# Results for crystals that contain bromine: band gaps

Calculations with HSE06 in Quantum ESPRESSO were made for 16 crystals that contain bromine, and the band gaps obtained from them are listed below. Relaxation of the crystal structures had been carried out earlier, with PBEsol. No calculation was needed for the mean atomic mass, which was obtained from the formula of each crystal.

\begin{tabular}{lrrr}
\hline
crystal & structure & mean atomic mass (u) & band gap (eV) \\
\hline
CsHgBr3 & cubic perovskite & 114.6 & 0.0 \\
AgBr & rock salt & 93.9 & 1.8 \\
CuBr & zinc blende & 71.7 & 2.1 \\
K2PdBr3Cl & Amm2 & 65.7 & 2.6 \\
CsHgBr3 & P6\_3mc & 114.6 & 2.6 \\
K2PdBrCl3 & Amm2 & 53.0 & 2.8 \\
LiAg2BrCl2 & P3m1 & 62.2 & 3.1 \\
LaScBr4Cl2 & Pm & 71.8 & 3.5 \\
ScBr2Cl & Pm & 60.1 & 3.6 \\
LaBr3 & P6\_3/m & 94.7 & 4.6 \\
LaBr2Cl & Pm & 83.5 & 4.8 \\
Sr2H2BrCl & P4mm & 48.8 & 5.0 \\
RbBrO3 & R3m & 42.7 & 5.1 \\
Na4Br3Cl & Pm-3m & 45.9 & 5.5 \\
KBrO3 & P2\_1/m & 33.4 & 5.8 \\
K4BrCl3 & Pm-3m & 42.8 & 6.2 \\
\hline
\end{tabular}

The band gap ranged from 0.0 eV for CsHgBr3 (cubic perovskite) to 6.2 eV for K4BrCl3. Crystals with a larger band gap tended to have a lower mean atomic mass. An exception was found in LaBr3 and K2PdBr3Cl. Although the band gap was larger for LaBr3 (4.6 eV) than for K2PdBr3Cl (2.6 eV), the mean atomic mass of LaBr3 was higher: 94.7 u against 65.7 u.